### Crystals that contain nickel: formation energy and maximum atomic spin moment

10 crystals that contain nickel with their formation energy and maximum atomic spin moment, calculated with PBE in VASP 6.6.1. Mean atomic mass follows from the formula, not from the calculations.

| crystal | structure | formation energy (eV/atom) | mean atomic mass (u) | max. spin moment of an atom (μB) |
|---|---|---|---|---|
| Fe8Ni3Si5 | Pm-3m | -0.278 | 47.70 | 0.71 |
| YMg2Ni9 | R-3m | -0.275 | 55.48 | 0.25 |
| ScMnGa2Ni | P4/nmm | -0.356 | 59.61 | 2.70 |
| V8NiCuAg2 | P4/mmm | 0.098 | 62.13 | 0.00 |
| La3Co2Ni11Si2 | Cmmm | -0.368 | 68.69 | 0.32 |
| FeCoNi9Pt | P3m1 | -0.040 | 69.84 | 2.94 |
| ScNiAu2O4 | P-3m1 | -1.365 | 70.20 | 0.89 |
| In2CoNi | P4/mmm | 0.023 | 86.82 | 0.89 |
| Ga3Ni5Pb2 | Cmcm | -0.129 | 91.70 | 0.00 |
| Lu2Hf2Ni3As8 | P-4m2 | -0.761 | 98.83 | 0.00 |

Between mean atomic mass and maximum atomic spin moment there is no clear trend in these data. Despite close mean atomic mass values of 69.84 u and 70.20 u, FeCoNi9Pt and ScNiAu2O4 differ clearly in maximum atomic spin moment: 2.94 μB and 0.89 μB.